Table: density, mean nearest-neighbour distance and formation energy of crystals that contain cerium

We look at 13 crystals that contain cerium. Their density, mean nearest-neighbour distance and formation energy were calculated with PBEsol. The code was GPAW 26.7.0. Unlike the other columns, the mean atomic mass is not computed. The formula gives it. These results say nothing about whether each crystal can be made. Some of them exist only on paper.

```
crystal	structure	density (g/cm³)	mean nearest-neighbour distance (Å)	mean atomic mass (u)	formation energy (eV/atom)
CeHf	R-3m	11.2	3.1844	159	0.193
BaNaCeSbO6	F-43m	5.8	2.2055	52	-2.450
LaCeOs4	F-43m	15.8	2.8367	173	-0.063
NaCeTi2O6	Fm-3m	5.2	2.0843	35	-2.983
CeHfO4	P4/nmm	8.9	2.2468	64	-3.454
CeFePO	P4/nmm	7.0	2.2474	61	-2.039
CePt2Si2	P4/nmm	11.2	2.5756	117	-1.098
CeIr3	R-3m	17.1	2.7313	179	-0.539
CeAlSn	I4_1md	6.4	2.8225	95	-0.419
CeTi	R-3m	7.5	3.0517	94	0.265
CeFeSi	P4/nmm	7.1	2.5093	75	-0.628
CeZr	R-3m	8.0	3.2073	116	0.142
LaCeB6C6	R3m	5.1	1.6737	30	-0.094
```

Compare mean nearest-neighbour distance and mean atomic mass. In most cases, the crystal with the larger mean nearest-neighbour distance also has the higher mean atomic mass. Compare CeZr with CeIr3. CeZr has the larger mean nearest-neighbour distance: 3.2073 Å against 2.7313 Å. Its mean atomic mass is lower, though: 116 u against 179 u. The mean nearest-neighbour distance of LaCeOs4 is 2.8367 Å. For CeAlSn, it is 2.8225 Å, nearly the same. But the mean atomic mass values are 173 u and 95 u.